### Calculated volume per atom and density of crystals that contain indium

For this report I calculated the volume per atom and density of 10 crystals that contain indium with SevenNet-l3i5, using SevenNet, and the results are collected in the table. Unlike the other columns, the mean atomic mass comes from the formula and not from the calculations.

```
crystal,structure,volume per atom (Å³),mean atomic mass (u),density (g/cm³)
In2AgAu6Pd,P3m1,20.793,162.6,12.983
InBi,C2/m,31.367,161.9,8.571
In4Ni,Ccce,23.108,103.6,7.444
ScGaInN3,I4mm,11.616,45.3,6.469
GaIn3Sb4,Amm2,35.007,112.7,5.344
Ga3InSbN3,Cm,19.111,61.0,5.298
Sc3Ga3In2N8,Pm,13.836,42.9,5.144
In4P3N,R3m,23.365,70.8,5.030
AlIn3As2P2,Fmm2,26.518,72.9,4.565
GaInS3,R32,20.947,56.1,4.451
```

There is a rough trend in the table. The crystals with a larger volume per atom usually also have a higher mean atomic mass. I noticed at least one case that does not fit. With 26.518 Å³, the volume per atom of AlIn3As2P2 is larger than the 20.793 Å³ of In2AgAu6Pd, but the mean atomic mass of AlIn3As2P2 is lower, at 72.9 u against 162.6 u.